Density of states near the Fermi level and work function across films with (110) faces

The table below lists 7 films with (110) faces with their density of states near the Fermi level and work function, all of them calculated with BEEF-vdW in VASP. The crystal structures were relaxed beforehand with r2SCAN, and these calculations start from those structures.

| crystal | crystal structure | film | DOS within 0.2 eV of the Fermi level (states/eV per atom) | work function (eV) |
|---|---|---|---|---|
| TiTa4Mo5(110) | P4/mmm | 9.0 Å | 0.9 | 4.78 |
| NiRu2Si2Ge(110) | P4/mmm | 6.3 Å | 0.5 | 5.02 |
| Sc5As4Se(110) | I4/m | 12.1 Å | 0.2 | 4.03 |
| TiNb2Mo3(110) | P4/mmm | 9.0 Å | 1.1 | 4.63 |
| Al5Co2NiIr2(110) | P2/m | 7.9 Å | 0.6 | 4.62 |
| Ti2N(110) | rutile | 6.9 Å | 0.9 | 3.71 |
| Zr3AlIn2(110) | P4/mmm | 6.5 Å | 1.1 | 3.98 |

Sorting by work function leaves the densities of states near the Fermi level scattered, so for this set there is no clear link between them.